### Mean nearest-neighbour distance and density of crystals that contain rubidium

The mean nearest-neighbour distance and density listed here for 13 crystals that contain rubidium are calculated values. We obtained them with MACE-MPA-0 in MACE. The mean atomic mass in the table is not a result of the calculations. It follows directly from the formula.

| crystal | mean atomic mass (u) | mean nearest-neighbour distance (Å) | density (g/cm³) |
|---|---|---|---|
| RbKIBr (P4/mmm) | 82.8 | 3.53 | 3.07 |
| RbKLa2Te4 (C2/m) | 114.1 | 3.35 | 4.62 |
| Rb5AgTe3 (P-62m) | 102.0 | 3.29 | 3.38 |
| RbKCl2 (P4/mmm) | 48.9 | 3.27 | 2.31 |
| Rb2BrF (P4/mbm) | 67.5 | 2.98 | 3.45 |
| Cs2RbF3 (I4/mmm) | 68.0 | 2.92 | 4.23 |
| Rb4TiSe4 (P-43m) | 78.4 | 2.88 | 3.54 |
| Rb2MnAuCl6 (P-3m1) | 63.6 | 2.75 | 3.67 |
| CsRbHfF6 (P3m1) | 56.8 | 2.26 | 4.73 |
| RbLaTiO4 (I4mm) | 48.0 | 2.20 | 4.70 |
| RbLaCuO3 (Imm2) | 56.0 | 2.13 | 5.82 |
| Rb2MoO4 (C2/m) | 47.3 | 2.11 | 3.62 |
| RbMgBO3 (P6_3/mmc) | 28.1 | 1.76 | 3.87 |

As a rule, the mean nearest-neighbour distance is larger where the mean atomic mass is higher. This is a tendency, not a strict law. Rb4TiSe4 and RbKCl2 are an example where the tendency fails: the mean atomic mass of Rb4TiSe4 is higher (78.4 u against 48.9 u), and still its mean nearest-neighbour distance, 2.88 Å, is smaller than the 3.27 Å found for RbKCl2. A nearly equal mean atomic mass does not mean a similar mean nearest-neighbour distance. RbKCl2 has 48.9 u and 3.27 Å, RbLaTiO4 has 48.0 u and 2.20 Å. RbKIBr has the largest mean nearest-neighbour distance in the table, at 3.53 Å. The smallest mean nearest-neighbour distance belongs to RbMgBO3, at 1.76 Å.